# Calculated band gap, formation energy and mean nearest-neighbour distance for crystals of space group I-42d

This table collects calculated band gap, formation energy and mean nearest-neighbour distance for 11 crystals of space group I-42d, obtained with WC in GPAW 26.7.0.

| crystal | band gap (eV) | formation energy (eV/atom) | mean nearest-neighbour distance (Å) |
|---|---|---|---|
| LiBO2 | 7.200 | -2.45 | 1.608 |
| AgBO2 | 1.191 | -1.43 | 1.721 |
| Al2CO | 1.807 | -1.27 | 1.930 |
| Al2TeC | 0.630 | -0.17 | 2.170 |
| AlAgS2 | 1.776 | -0.77 | 2.327 |
| LiGaS2 | 2.884 | -1.03 | 2.329 |
| MgGeP2 | 1.297 | -0.31 | 2.385 |
| LiGaSe2 | 2.059 | -0.88 | 2.451 |
| GePbP2 | 0.000 | 0.11 | 2.476 |
| ZnSnSb2 | 0.000 | -0.02 | 2.671 |
| CdSnSb2 | 0.000 | 0.00 | 2.796 |

GePbP2 has the highest formation energy in the table, 0.11 eV/atom, and LiBO2 has the lowest, -2.45 eV/atom. The formation energy and the mean nearest-neighbour distance tend to rise together: a higher formation energy usually goes with a larger mean nearest-neighbour distance. Al2TeC goes against this tendency: its formation energy is higher than that of LiGaSe2 (-0.17 eV/atom against -0.88 eV/atom), yet its mean nearest-neighbour distance is smaller (2.170 Å against 2.451 Å). For the 3 crystals that contain oxygen, the mean formation energy comes to -1.72 eV/atom. The remaining crystals have a mean of -0.38 eV/atom.